This section treats 15 crystals that contain palladium. The table gives their density, elastic constant C44 and elastic constant C33, each computed with PET-OMat-S in UPET 0.3.1.

| crystal | structure | density (g/cm³) | C44 (GPa) | C33 (GPa) |
|---|---|---|---|---|
| La2ZnPd | P4/mmm | 7.21 | 7.35 | 53.34 |
| BaPd2Bi2 | P4/mmm | 9.11 | 17.42 | 54.81 |
| Ag2AuPdSn2 | P4/nmm | 10.41 | 8.66 | 105.68 |
| Zn2AuPdGe2 | R3m | 8.57 | 8.13 | 110.91 |
| PdPb | NiAs type | 11.41 | 34.59 | 116.21 |
| AgAu4PdSn2 | R3m | 13.47 | 4.07 | 122.43 |
| ZnAl3Pd12 | P4/mmm | 9.92 | 72.45 | 174.49 |
| Cd3Ag2Au3Pd4 | P-3m1 | 12.34 | 15.71 | 188.88 |
| Ti3Pd3Si2Ge | P-62m | 7.11 | 85.36 | 195.73 |
| CoNiPdIrSi8 | R3m | 6.15 | 42.94 | 200.50 |
| ThAl8Pd4 | I4/mmm | 6.68 | 54.83 | 212.03 |
| MnFeNi4Pd2 | P-4m2 | 9.32 | 104.75 | 231.03 |
| Fe2PdPt | P4/mmm | 12.35 | 103.46 | 265.37 |
| Co3PdSi3Ge | R3 | 7.54 | 70.02 | 297.20 |
| PdRu | P4/mmm | 11.94 | 156.24 | 324.38 |

In this table the density and the elastic constant C33 show no clear relation. A mean density of 6.93 g/cm³ characterizes the 3 crystals that contain silicon, compared with 10.23 g/cm³ for the others.